**Calculated transverse speed of sound and minimum optical phonon frequency of crystals that contain nickel**

For this part of the work we calculated the transverse speed of sound and minimum optical phonon frequency of 9 crystals that contain nickel, using PET-OMat-S as implemented in UPET 0.3.1, and the results are collected in the table below.

```json
[
  {"crystal": "Ti2FeNiO6", "structure": "R3", "transverse speed of sound (km/s)": 3.62, "min. optical phonon at Γ (cm⁻¹)": 156},
  {"crystal": "CoNiB", "structure": "Ima2", "transverse speed of sound (km/s)": 3.58, "min. optical phonon at Γ (cm⁻¹)": 149},
  {"crystal": "NbCo2Ni", "structure": "Pmm2", "transverse speed of sound (km/s)": 3.06, "min. optical phonon at Γ (cm⁻¹)": 123},
  {"crystal": "NbVNi4", "structure": "Pmmn", "transverse speed of sound (km/s)": 2.94, "min. optical phonon at Γ (cm⁻¹)": 100},
  {"crystal": "Ti3Ni4Si", "structure": "Pm", "transverse speed of sound (km/s)": 2.89, "min. optical phonon at Γ (cm⁻¹)": 96},
  {"crystal": "Co2Ni3Pd2Pt", "structure": "Pmm2", "transverse speed of sound (km/s)": 2.71, "min. optical phonon at Γ (cm⁻¹)": 102},
  {"crystal": "HfVNi4", "structure": "Pmmn", "transverse speed of sound (km/s)": 2.44, "min. optical phonon at Γ (cm⁻¹)": 77},
  {"crystal": "Ni3Pd5", "structure": "Cmm2", "transverse speed of sound (km/s)": 2.23, "min. optical phonon at Γ (cm⁻¹)": 87},
  {"crystal": "Ni2W3", "structure": "Immm", "transverse speed of sound (km/s)": 2.17, "min. optical phonon at Γ (cm⁻¹)": 52}
]
```

Among these crystals, Ti2FeNiO6 has the highest transverse speed of sound, at 3.62 km/s, while Ni2W3 has the lowest, at 2.17 km/s. As the transverse speed of sound becomes higher, the minimum optical phonon frequency generally becomes higher as well, though a few crystals may depart from this pattern. Against this trend, NbVNi4 combines a higher transverse speed of sound than Co2Ni3Pd2Pt (2.94 km/s versus 2.71 km/s) with a minimum optical phonon frequency that is lower (100 cm⁻¹ versus 102 cm⁻¹).